**Computed maximum zone-centre phonon frequency without LO shift, effective hole mass and minimum optical phonon frequency of crystals that contain iodine**

We compute the maximum zone-centre phonon frequency without LO shift, effective hole mass and minimum optical phonon frequency of 11 crystals that contain iodine with LDA, using SIESTA, and collect the results in the table.

```
crystal            max. phonon at Γ, no LO shift (cm⁻¹)  hole mass (mₑ)  min. optical phonon at Γ (cm⁻¹)
Be2PI (P3m1)                                        711            0.50                               69
Ca2PI (P3m1)                                        267            1.07                               66
NaBiPI (R3m)                                        268            0.42                               60
Mg2PI (P3m1)                                        408            0.44                               51
Zn2AsI (R3m)                                        276            0.12                               34
MgScS2I (I-4m2)                                     398            0.89                               33
NaTlI2 (P4/mmm)                                     118            0.53                               30
Li4I3Cl (P3m1)                                      383            0.80                               28
Cs2CdPbI6 (Fm-3m)                                   143            0.44                              −30
MgScTe2I (I-4m2)                                    291            0.90                              −39
LiTlI2 (P4/mmm)                                     168            0.46                              −84
```

The effective hole mass reaches its maximum for Ca2PI (1.07 mₑ) and its minimum for Zn2AsI (0.12 mₑ). The minimum optical phonon frequency does not follow the effective hole mass in any clear way here.

In Be2PI 0.50 mₑ, Mg2PI 0.44 mₑ, Ca2PI 1.07 mₑ, the effective hole mass changes direction along the group. An effective hole mass of 0.89 mₑ for MgScS2I and 0.90 mₑ for MgScTe2I puts the two close together, but the minimum optical phonon frequency sets them apart: 33 cm⁻¹ against −39 cm⁻¹. The phonon table uses negative numbers for imaginary frequencies. Each of these signals that the structure, as given, is not stable in this form.